## Table of mean nearest-neighbour distance, minimum direct gap and bulk modulus for crystals of space group Cm

Here we compare 15 crystals of space group Cm. For each one the table gives the mean nearest-neighbour distance, minimum direct gap and bulk modulus. The values come from PBE calculations in the unnamed code.

| crystal | mean nearest-neighbour distance (Å) | minimum direct gap (eV) | bulk modulus (GPa) |
|---|---|---|---|
| In2SiGeO7 | 1.774 | 2.256 | 129.6 |
| Li4GeCS6 | 2.097 | 1.260 | 25.3 |
| GaIn2P3 | 2.467 | 0.660 | 63.7 |
| AlGaIn2P4 | 2.432 | 1.098 | 68.9 |
| Ga2In3As2P3 | 2.480 | 0.167 | 59.5 |
| AlGaInN3 | 1.959 | 0.955 | 157.0 |
| YGaIn2N4 | 2.088 | 0.565 | 121.9 |
| SiGe2Sn3C6 | 1.994 | 1.530 | 146.2 |
| Al5Sb2As2P | 2.490 | 1.167 | 61.2 |
| Al3Ga3Sb2As4 | 2.514 | 0.459 | 57.4 |
| YAlGa4N6 | 1.957 | 2.110 | 159.8 |
| Y2SiGeO7 | 1.795 | 4.410 | 128.2 |
| Al6As5P | 2.441 | 1.726 | 69.7 |
| HfGe2SnO8 | 1.937 | 2.503 | 162.1 |
| Al3GaO6 | 1.812 | 3.910 | 176.7 |

The bulk modulus of Al3GaO6 is 176.7 GPa. This is the highest value here. The lowest value belongs to Li4GeCS6, at 25.3 GPa. As a rule, a larger mean nearest-neighbour distance comes with a lower bulk modulus. The rule is a tendency, not a law. An exception is GaIn2P3 against Li4GeCS6. Its mean nearest-neighbour distance is larger (2.467 Å against 2.097 Å), yet its bulk modulus is higher (63.7 GPa against 25.3 GPa). Another exception comes from AlGaInN3 and Y2SiGeO7. The mean nearest-neighbour distance of AlGaInN3 is 1.959 Å, and that of Y2SiGeO7 is 1.795 Å. So AlGaInN3 has the larger mean nearest-neighbour distance. Still, its bulk modulus of 157.0 GPa is higher than the 128.2 GPa of Y2SiGeO7. The mean bulk modulus is 64.6 GPa for the 5 crystals that contain phosphorus and 126.4 GPa for all others. Li4GeCS6 and YGaIn2N4 match closely in mean nearest-neighbour distance, at 2.097 Å and 2.088 Å. In bulk modulus they differ clearly, with 25.3 GPa and 121.9 GPa.